This table lists the change in volume per atom and distance to the site's neighbours of 9 point defects in crystals that contain ruthenium. All values were calculated with MACE-MPA-0 in MACE.

| crystal | crystal structure | defect | change in volume (%) | mean distance to neighbours (Å) |
|---|---|---|---|---|
| TiRu3O8 | Cmmm | Cl-doped, cell of 24 atoms | 3.098 | 2.254 |
| Ba2LaRuO6 | R-3 | S-doped, cell of 30 atoms | 3.120 | 2.308 |
| RuAs2 | Pnnm | Rh-doped, cell of 24 atoms | 0.171 | 2.489 |
| Fe2Ni3PdRu2 | P4mm | 8.33% Ag | 1.496 | 2.657 |
| Sr2RuO4 | I4/mmm | 12.5% Cl | 9.855 | 2.307 |
| BaRuO3 | R-3m | N-doped, cell of 30 atoms | 0.094 | 1.817 |
| Ru2O3 | C2/c | 16.7% F | 3.710 | 2.329 |
| AgIrRu2 | Pmmm | 6.25% Pd | 0.416 | 2.790 |
| AlRu | CsCl type | Pd-doped, cell of 32 atoms | 0.558 | 2.637 |

The change in volume per atom spans a range from 0.094 % for N-doped BaRuO3 to 9.855 % for Sr2RuO4 with 12.5% Cl. In this table, the change in volume per atom and the distance to the site's neighbours show no clear relation. The mean change in volume per atom is 3.975 % for the 5 crystals that contain oxygen. It is 0.660 % for all the others.